The table gives calculated values of the bulk modulus, longitudinal speed of sound and lattice parameter a for 8 crystals of space group Pm-3m that contain boron. The calculations were done in UPET 0.3.1 with PET-OMat-S.

| crystal | bulk modulus (GPa) | longitudinal speed of sound (km/s) | a (Å) |
|---|---|---|---|
| La3InB | 42.9 | 3.3 | 5.33 |
| Sc3BBi | 77.5 | 5.3 | 4.69 |
| TaNb3B4 | 228.2 | 6.9 | 4.62 |
| Ta3NbB4 | 241.6 | 6.2 | 4.60 |
| BaB6 | 126.8 | 8.3 | 4.28 |
| YRh3B | 180.2 | 5.8 | 4.20 |
| SrB6 | 149.1 | 9.4 | 4.20 |
| CaB6 | 133.9 | 9.9 | 4.15 |

Looking at the lattice parameter a, the two ends of the range are La3InB with 5.33 Å and CaB6 with 4.15 Å. As a rough trend, the longitudinal speed of sound is lower for crystals whose lattice parameter a is larger. An exception is TaNb3B4: its lattice parameter a is larger than that of YRh3B (4.62 Å against 4.20 Å), yet its longitudinal speed of sound is higher (6.9 km/s against 5.8 km/s). The series CaB6 4.15 Å, SrB6 4.20 Å, BaB6 4.28 Å changes only one element, which moves down a group of the periodic table. The lattice parameter a increases at each step.